### Calculated values of density of states near the Fermi level, defect formation energy, outward shift of the neighbours and maximum shift of a host atom for boron vacancies in crystals that contain boron

Calculations with PBEsol in VASP were made for 9 boron vacancies in crystals that contain boron, and the density of states near the Fermi level, defect formation energy, outward shift of the neighbours and maximum shift of a host atom obtained from them are listed below.

```
crystal    crystal structure                                                                defect  DOS within 0.4 eV of the Fermi level (states/eV per atom)  defect formation energy (eV)  mean outward shift of neighbours (Å)  max. shift of a host atom (Å)
NiB                     Cmcm                                           B vacancy, cell of 23 atoms                                                       0.35                          0.26                                 -0.03                          0.090
FeCo2NiB4               Amm2              B vacancy (next to 2 B, 4 Co and 3 Ni), cell of 23 atoms                                                       0.67                          1.09                                 -0.01                          0.047
Zr2HfMoB8               Pmmm                             B vacancy (site 1 of 2), cell of 23 atoms                                                       0.19                          1.91                                  0.05                          0.063
GdB6                   Pm-3m                                           B vacancy, cell of 27 atoms                                                       0.42                          3.28                                 -0.06                          0.082
CoNiB                   Fmmm  B vacancy, −2.4% biaxial strain in the (100) plane, cell of 23 atoms                                                       0.96                          1.61                                 -0.01                          0.040
TaB                     Cmcm                                           B vacancy, cell of 27 atoms                                                       0.26                          1.26                                  0.06                          0.056
HfB2                  P6/mmm                                           B vacancy, cell of 23 atoms                                                       0.24                          2.18                                  0.04                          0.041
Hf4BN3                 Pm-3m                                           B vacancy, cell of 31 atoms                                                       0.28                          0.92                                  0.03                          0.030
ScBC                P6_3/mmc                                           B vacancy, cell of 23 atoms                                                       0.22                          2.46                                  0.07                          0.083
```

As a tendency, the outward shift of the neighbours decreased across the table as the density of states near the Fermi level increased. This did not hold for the B vacancy in CoNiB and the B vacancy in GdB6. The density of states near the Fermi level of the B vacancy in CoNiB was higher (0.96 states/eV per atom against 0.42 states/eV per atom), while its outward shift of the neighbours was larger (-0.01 Å against -0.06 Å). Energies of the neutral defects were calculated for atoms exchanged with the pure elements.